### Effective electron mass, mean nearest-neighbour distance and band gap of crystals of four elements

For 10 crystals of four elements, effective electron mass, mean nearest-neighbour distance and band gap were calculated with PBEsol using VASP. The results are tabulated below. Mean atomic masses are taken from the formulas, not from the calculations. The band gaps here come from PBEsol, which usually gives smaller values than measurement.

\begin{tabular}{lrrrrr}
\hline
crystal & structure & electron mass (mₑ) & mean nearest-neighbour distance (Å) & band gap (eV) & mean atomic mass (u) \\
\hline
LuAl2GaO6 & R3 & 0.363 & 1.924 & 3.888 & 39 \\
HfSi3PbO9 & P-6c2 & 1.598 & 1.732 & 3.700 & 44 \\
Al5GaP3N3 & Cm & 0.264 & 2.056 & 0.340 & 28 \\
HfSiSnO6 & P1 & 0.607 & 1.761 & 3.195 & 47 \\
Y6AlGaN8 & P3m1 & 0.376 & 2.045 & 1.099 & 46 \\
Mg4ZnCdAs4 & Pm & 0.052 & 2.631 & 0.485 & 57 \\
AlGa6As4P3 & R3m & 0.152 & 2.395 & 0.932 & 60 \\
CuCSN & R3m & 1.367 & 1.468 & 2.115 & 30 \\
Zn3Cd2Te4Se & R3m & 0.069 & 2.631 & 0.519 & 101 \\
AlGa4SbAs4 & I-4m2 & 0.029 & 2.482 & 0.336 & 73 \\
\hline
\end{tabular}

Where the effective electron mass is larger, the band gap is mostly larger as well. The trend does not hold for CuCSN and LuAl2GaO6. With 1.367 mₑ against 0.363 mₑ, the effective electron mass of CuCSN is larger, while its band gap, 2.115 eV against 3.888 eV, is smaller.